Computed formation energy and density, crystals that contain tungsten

Entries: 15 crystals that contain tungsten. Columns: formation energy and density, as calculated with PBE+D3(BJ) in the unnamed code.

```
crystal,structure,formation energy (eV/atom),density (g/cm³)
HfWS4,P-3m1,-1.14,7.036
TaWS4,Pmma,-1.06,7.529
NbW3S8,Cmcm,-1.01,7.070
WMoS4,C2/m,-0.99,6.498
W4MoS10,Cm,-0.97,7.348
Nb5W3Se8S8,P1,-0.91,6.736
NbW3Se2S6,P3m1,-0.91,7.540
WSeS,R3m,-0.76,8.821
WMoSe3S,P3m1,-0.70,7.936
W3SnS8,Imm2,-0.63,6.846
PtW2Se2S4,Cm,-0.50,8.132
PtWS4,P2/m,-0.41,7.678
W4Te3Se5,Pm,-0.36,9.681
W3MoTe4Se4,Pm,-0.31,9.105
ReWTe2S2,P-6m2,-0.19,9.164
```

As a rule, though not without exceptions, a crystal with a higher density also has a higher formation energy. TaWS4 and Nb5W3Se8S8 run against this: TaWS4 has the higher density (7.529 g/cm³ against 6.736 g/cm³), yet its formation energy is lower, -1.06 eV/atom against -0.91 eV/atom. Of the entries, 3 contain tellurium. Their formation energy averages -0.29 eV/atom, that of the others -0.83 eV/atom.